# Worked example: band gap and electron affinity of films with (010) faces that contain antimony

The band gap and electron affinity of 11 films with (010) faces that contain antimony were calculated with PBE. The program was GPAW. The results are in the table.

| crystal | crystal structure | film | band gap (eV) | electron affinity (eV) |
|---|---|---|---|---|
| In3Sb2As(010) | Imm2 | 13.8 Å | 0.25 | 4.34 |
| GaIn2SbAs2(010) | Imm2 | 6.5 Å | 0.32 | 4.21 |
| GaIn2Sb2As(010) | Cm | 6.7 Å | 0.38 | 4.37 |
| GaAlSb2(010) | Pmc2_1 | 22.7 Å | 0.57 | 4.03 |
| BiSbO4(010) | Cmmm | 3.7 Å | 0.63 | 5.54 |
| CuSbS2(010) | Pnma | 9.6 Å | 0.71 | 4.32 |
| Al3Ga2Sb5(010) | Cm | 8.8 Å | 0.77 | 3.98 |
| Al2SbP(010) | Cm | 8.3 Å | 1.03 | 4.21 |
| BiSb3Te4S2(010) | Cm | 8.3 Å | 1.09 | 3.70 |
| Sb2As2Te3S3(010) | C2/m | 8.0 Å | 1.24 | 3.84 |
| Bi3SbTe5Se(010) | Cm | 4.3 Å | 1.49 | 3.51 |

The band gap ranges from 0.25 eV for In3Sb2As(010) to 1.49 eV for Bi3SbTe5Se(010). As a rule, the electron affinity is smaller in the crystals whose band gap is larger. The rule is not strict. The trend fails for BiSbO4(010) and GaIn2SbAs2(010). Their band gap values are 0.63 eV and 0.32 eV. Their electron affinity values are 5.54 eV and 4.21 eV. The electron affinity of BiSbO4(010) is larger, although its band gap is larger.